## Results for crystals that contain hafnium: densities of states near the Fermi level

Calculations with PBE, carried out in CP2K, gave the densities of states near the Fermi level of 8 crystals that contain hafnium shown in the table. All crystal structures had been relaxed with PBE+D3(BJ) before these calculations. The mean atomic mass column was determined from the composition alone and did not depend on the calculations.

\begin{tabular}{lrrr}
\hline
crystal & structure & mean atomic mass (u) & DOS within 0.2 eV of the Fermi level (states/eV per atom) \\
\hline
HfMoS4 & Pm & 67 & 0.531 \\
HfVSe4 & C2/m & 91 & 0.447 \\
HfNbSe4 & C2/m & 98 & 0.405 \\
HfTaSe4 & C2/m & 113 & 0.339 \\
Hf2TeSe3 & P3m1 & 120 & 0.287 \\
HfPt2Te5Se & P3m1 & 143 & 0.266 \\
HfTeSe & P-3m1 & 128 & 0.222 \\
HfWSe3S & P3m1 & 105 & 0.155 \\
\hline
\end{tabular}

The highest density of states near the Fermi level in the set belonged to HfMoS4, at 0.531 states/eV per atom, while HfWSe3S had the lowest density of states near the Fermi level, at 0.155 states/eV per atom. In most cases, a higher density of states near the Fermi level was accompanied by a lower mean atomic mass. An exception was Hf2TeSe3, whose density of states near the Fermi level of 0.287 states/eV per atom exceeded the 0.155 states/eV per atom of HfWSe3S, while its mean atomic mass of 120 u was higher than the 105 u of HfWSe3S.